The lattice parameter a and minimum direct gap of crystals of space group P-6m2

The following table gives the lattice parameter a and minimum direct gap of 6 crystals of space group P-6m2. Every value in it was calculated with PBEsol+D3(BJ)-ATM in the unnamed code.

```
crystal     a (Å)  minimum direct gap (eV)
GaInSe2    3.8296                    0.510
AlGaIn2S6  3.9190                    0.513
GaInS2     3.6716                    1.062
WMoSe2S2   3.1731                    1.292
GeSiC2     3.1499                    1.483
AlGaIn2O6  3.2784                    2.223
```

The lattice parameter a ranges from 3.1499 Å for GeSiC2 up to 3.9190 Å for AlGaIn2S6. Where the minimum direct gap is larger, the lattice parameter a is mostly smaller. I would point to AlGaIn2S6 and GaInSe2 as a case that goes against this. Although AlGaIn2S6 has the larger minimum direct gap (0.513 eV, compared with 0.510 eV), its lattice parameter a (3.9190 Å) is larger than that of GaInSe2 (3.8296 Å).